## Results for crystals that contain copper: basal-plane phonon-limited resistivity at 300 K and elastic constant C33

Here we collect basal-plane phonon-limited resistivity at 300 K and elastic constant C33 of 11 crystals that contain copper, each value calculated with r2SCAN using the unnamed code.

```
crystal  structure  basal-plane phonon-limited resistivity at 300 K (μΩ cm)  C33 (GPa)
Ti2AlCu     P4/mmm                                                     29.4     177.49
TiAlCu2       P4mm                                                     22.8     147.06
CuIr       WC type                                                     19.3     383.98
LaCu2       P6/mmm                                                     16.8      83.26
AlCuIr        P3m1                                                     16.4     355.18
TiAl2Cu     P4/mmm                                                     14.2     197.51
Al2CuIr     P4/mmm                                                     11.3     228.98
CuRu3        P-6m2                                                      9.1     446.17
Al2CuRu     P4/mmm                                                      7.9     263.77
InCu2Sb      P-6m2                                                      7.0     163.52
CaCuO2      P4/mmm                                                      4.3     199.36
```

For the elastic constant C33, CuRu3 leads the table with 446.17 GPa, and LaCu2 comes last with 83.26 GPa. The elastic constant C33 and the basal-plane phonon-limited resistivity at 300 K vary here without any clear connection. Mean elastic constant C33: 322.71 GPa for the 3 crystals that contain iridium, 209.77 GPa for all others.